Here we turn to 11 crystals of three elements. Their effective electron mass and minimum direct gap, as calculated with TPSS in Quantum ESPRESSO 7.5, are listed in the table that follows. The starting point for these calculations was a set of structures already relaxed with PBEsol.

\begin{tabular}{lrrr}
\hline
crystal & structure & electron mass (mₑ) & minimum direct gap (eV) \\
\hline
SrMg2N2 & P4mm & 0.24 & 1.5 \\
CsAlO2 & Fd-3m & 0.34 & 4.8 \\
CsAlS2 & Fd-3m & 0.36 & 2.4 \\
Na3BrCl2 & P-3m1 & 0.37 & 4.6 \\
RbBr2F & P4/mmm & 0.38 & 1.9 \\
RbCdF3 & cubic perovskite & 0.44 & 5.1 \\
BaIF & P4/nmm & 0.46 & 4.0 \\
BaClF & P4/nmm & 0.55 & 5.6 \\
SrTiO3 & cubic perovskite & 0.56 & 2.5 \\
KLaS2 & R-3m & 0.66 & 3.0 \\
TiWO5 & Pmc2\_1 & 1.01 & 0.9 \\
\hline
\end{tabular}

For these crystals, knowing the effective electron mass tells us little about the minimum direct gap, since the two are not clearly related here. Of the crystals in the table, BaClF has the largest minimum direct gap, 5.6 eV, and TiWO5 the smallest, 0.9 eV.